# Fermi velocity and formation energy computed for crystals that contain hafnium

Calculations with LAK in VASP were carried out for 13 crystals that contain hafnium, and the resulting Fermi velocity and formation energy are tabulated below.

```
crystal	structure	mean Fermi velocity (×10⁵ m/s)	formation energy (eV/atom)
HfTaC2	P4/mmm	8.921	-0.8998
ZrHfN2	P-6m2	5.848	-1.7958
ZrHfN2	P4/mmm	9.997	-1.8099
HfCd	P4/nmm	5.517	-0.0361
HfPt2	I4/mmm	4.780	-1.1657
HfNiSi2	P4/mmm	5.334	-0.2747
ZrHfGe2	P4/mmm	4.643	-0.6191
Hf2Ag	I4/mmm	5.480	-0.0155
HfTaSi2	Pmmm	6.460	-0.2297
HfTaN2	P-6m2	3.299	-1.3072
Hf2Cu	I4/mmm	4.103	-0.1290
HfAl3	I4/mmm	7.185	-0.4019
Hf2SiGe	Pmmm	5.583	-0.3364
```

Hf2Ag has the highest formation energy of the table, -0.0155 eV/atom, and ZrHfN2 (P4/mmm) the lowest, -1.8099 eV/atom. Sorting by the Fermi velocity does not bring the formation energy into any recognisable order. The 3 crystals that contain nitrogen have a mean formation energy of -1.6376 eV/atom, the others one of -0.4108 eV/atom.